For 6 sheets that contain selenium, the effective hole mass and mean nearest-neighbour distance were calculated with PBEsol in GPAW. The results are listed in the table below.

```
crystal    hole mass (mₑ)  mean nearest-neighbour distance (Å)
W3SeS5                0.4                               2.4110
Ge4TeSeS2             0.2                               2.4698
W3TeSe5               0.5                               2.5422
GaIn2Se3              3.1                               2.5451
Zr4Se3S5              0.2                               2.5729
ScGeBiSe4             0.4                               2.7385
```

No crystal in the table exceeds the mean nearest-neighbour distance of ScGeBiSe4, which is 2.7385 Å, and none falls below that of W3SeS5, which is 2.4110 Å. Here the mean nearest-neighbour distance and the effective hole mass do not vary together in any recognizable way. W3TeSe5 and GaIn2Se3 have nearly the same mean nearest-neighbour distance (2.5422 Å and 2.5451 Å) but clearly different effective hole masses (0.5 mₑ and 3.1 mₑ).